For each of the 10 crystals that contain sulfur below, the band gap, mean nearest-neighbour distance and density were calculated with PBEsol, using VASP.

```
crystal,band gap (eV),mean nearest-neighbour distance (Å),density (g/cm³)
RbK3Na4S4 (P-43m),2.227,3.0291,2.015
Mg4TeSeS2 (P-4m2),1.529,2.5218,2.956
CsKSI3Br3 (R3m),0.657,2.8312,4.322
Y4S3O3 (Pm),2.163,2.3621,4.519
Fe2NiS4 (spinel),0.000,2.1542,5.038
Sn4Te2Se3S3 (Pm),0.000,2.6727,5.602
AlPb2PS6 (Fm-3m),0.000,2.4656,5.635
BeAu2SnS4 (I-4),0.000,2.2396,6.636
Co4Se7S (R3),0.000,2.3317,7.396
Pb3TeSeS (P3m1),0.335,3.0368,8.202
```

Of the crystals listed, Pb3TeSeS has the highest density (8.202 g/cm³) and RbK3Na4S4 the lowest (2.015 g/cm³). As a rule, though not always, a higher density comes with a smaller band gap. Pb3TeSeS and Fe2NiS4 run against this trend. The density of Pb3TeSeS is higher (8.202 g/cm³ versus 5.038 g/cm³), while its band gap is larger (0.335 eV versus 0.000 eV).

As is usual for PBEsol, the calculated band gaps are likely to be smaller than those measured. Calculations of this kind do not show whether all of these crystals can be made, and some exist only on paper.